The Fermi velocity, density of states near the Fermi level and mean nearest-neighbour distance of 9 crystals that contain silicon are tabulated below. I obtained them from calculations with PBEsol, carried out in CP2K.

```
crystal                mean Fermi velocity (×10⁵ m/s)  DOS within 0.2 eV of the Fermi level (states/eV per atom)  mean nearest-neighbour distance (Å)
LiCu2Si (Heusler)                              10.755                                                        0.2                               2.4673
SiPb3 (P-4m2)                                   6.278                                                        0.3                               2.8349
NiSi (Pmmn)                                     5.850                                                        0.3                               2.3333
Ti2SiN (R3m)                                    5.328                                                        0.3                               2.2118
SiGe (NiAs type)                               11.437                                                        0.4                               2.6392
Ti2SiGe (C222)                                  3.736                                                        0.4                               2.5122
TaNiSi (half-Heusler)                           3.959                                                        0.7                               2.4293
CoSi (CsCl type)                                2.624                                                        0.8                               2.3890
Os3Si (Fm-3m)                                   3.005                                                        1.3                               2.6149
```

Sorting the table by density of states near the Fermi level puts most crystals in roughly the reverse order by Fermi velocity, so a higher density of states near the Fermi level usually means a lower Fermi velocity. I find that SiGe and NiSi break the tendency. SiGe has the higher density of states near the Fermi level (0.4 states/eV per atom to 0.3 states/eV per atom), while its Fermi velocity, 11.437 ×10⁵ m/s, is higher than that of NiSi, 5.850 ×10⁵ m/s. I find the highest density of states near the Fermi level for Os3Si, 1.3 states/eV per atom, and the lowest density of states near the Fermi level for LiCu2Si, 0.2 states/eV per atom.